## Films that contain tungsten, calculated net spin moment per atom, work function, mean nearest-neighbour distance and density of states near the Fermi level

Calculations with PBEsol in the unnamed plane-wave code were performed for 13 films that contain tungsten, and the resulting net spin moment per atom, work function, mean nearest-neighbour distance and density of states near the Fermi level are collected in the table below.

```json
[
  {"crystal": "MnCo2WP2(100)", "crystal structure": "Pmn2_1", "film": "5.3 Å", "net moment per atom (μB)": 0.498, "work function (eV)": 4.8, "mean nearest-neighbour distance (Å)": 2.25, "DOS within 0.2 eV of the Fermi level (states/eV per atom)": 0.99},
  {"crystal": "MnCo2Ni2Pt2W(110)", "crystal structure": "–", "film": "8 Å, W at the surface", "net moment per atom (μB)": 0.781, "work function (eV)": 5.3, "mean nearest-neighbour distance (Å)": 2.45, "DOS within 0.2 eV of the Fermi level (states/eV per atom)": 1.17},
  {"crystal": "MnW(010)", "crystal structure": "Cmm2", "film": "6.4 Å", "net moment per atom (μB)": 0.606, "work function (eV)": 4.9, "mean nearest-neighbour distance (Å)": 2.50, "DOS within 0.2 eV of the Fermi level (states/eV per atom)": 1.22},
  {"crystal": "CoW(11-20)", "crystal structure": "WC type", "film": "8.1 Å", "net moment per atom (μB)": 0.303, "work function (eV)": 4.3, "mean nearest-neighbour distance (Å)": 2.46, "DOS within 0.2 eV of the Fermi level (states/eV per atom)": 1.15},
  {"crystal": "Mn2Ni5W3(110)", "crystal structure": "–", "film": "9 Å, Mn at the surface", "net moment per atom (μB)": 0.729, "work function (eV)": 4.4, "mean nearest-neighbour distance (Å)": 2.52, "DOS within 0.2 eV of the Fermi level (states/eV per atom)": 0.97},
  {"crystal": "Zr3VW2C6(11-20)", "crystal structure": "–", "film": "9 Å, V at the surface", "net moment per atom (μB)": 0.070, "work function (eV)": 3.5, "mean nearest-neighbour distance (Å)": 2.11, "DOS within 0.2 eV of the Fermi level (states/eV per atom)": 0.37},
  {"crystal": "MnGa2Ni4W(100)", "crystal structure": "–", "film": "8 Å, W at the surface", "net moment per atom (μB)": 0.379, "work function (eV)": 4.8, "mean nearest-neighbour distance (Å)": 2.47, "DOS within 0.2 eV of the Fermi level (states/eV per atom)": 0.91},
  {"crystal": "VWMo3C5(010)", "crystal structure": "–", "film": "14 Å, V at the surface", "net moment per atom (μB)": 0.087, "work function (eV)": 4.2, "mean nearest-neighbour distance (Å)": 2.12, "DOS within 0.2 eV of the Fermi level (states/eV per atom)": 0.36},
  {"crystal": "CrW2MoN4(010)", "crystal structure": "Cm", "film": "4.2 Å", "net moment per atom (μB)": 0.115, "work function (eV)": 4.4, "mean nearest-neighbour distance (Å)": 2.01, "DOS within 0.2 eV of the Fermi level (states/eV per atom)": 0.64},
  {"crystal": "Zr3TiW2C6(11-20)", "crystal structure": "–", "film": "9 Å, Ti at the surface", "net moment per atom (μB)": 0.013, "work function (eV)": 3.2, "mean nearest-neighbour distance (Å)": 2.14, "DOS within 0.2 eV of the Fermi level (states/eV per atom)": 0.38},
  {"crystal": "Nb2VWO8(010)", "crystal structure": "Cmm2", "film": "3.4 Å", "net moment per atom (μB)": 0.163, "work function (eV)": 5.0, "mean nearest-neighbour distance (Å)": 1.94, "DOS within 0.2 eV of the Fermi level (states/eV per atom)": 0.36},
  {"crystal": "CuWO4(010)", "crystal structure": "P2/c", "film": "5.5 Å", "net moment per atom (μB)": 0.159, "work function (eV)": 6.6, "mean nearest-neighbour distance (Å)": 1.86, "DOS within 0.2 eV of the Fermi level (states/eV per atom)": 0.24},
  {"crystal": "VWO4(100)", "crystal structure": "Cmmm", "film": "13.2 Å", "net moment per atom (μB)": 0.238, "work function (eV)": 4.6, "mean nearest-neighbour distance (Å)": 1.88, "DOS within 0.2 eV of the Fermi level (states/eV per atom)": 0.41}
]
```

A larger net spin moment per atom tends to go with a higher density of states near the Fermi level in this table. CuWO4(010) and Zr3TiW2C6(11-20) run against this tendency. Although CuWO4(010) has the larger net spin moment per atom (0.159 μB, compared with 0.013 μB for Zr3TiW2C6(11-20)), its density of states near the Fermi level of 0.24 states/eV per atom is lower than the 0.38 states/eV per atom of Zr3TiW2C6(11-20). Averaged over the 5 crystals that contain manganese, the net spin moment per atom is 0.599 μB, and averaged over the others, 0.143 μB.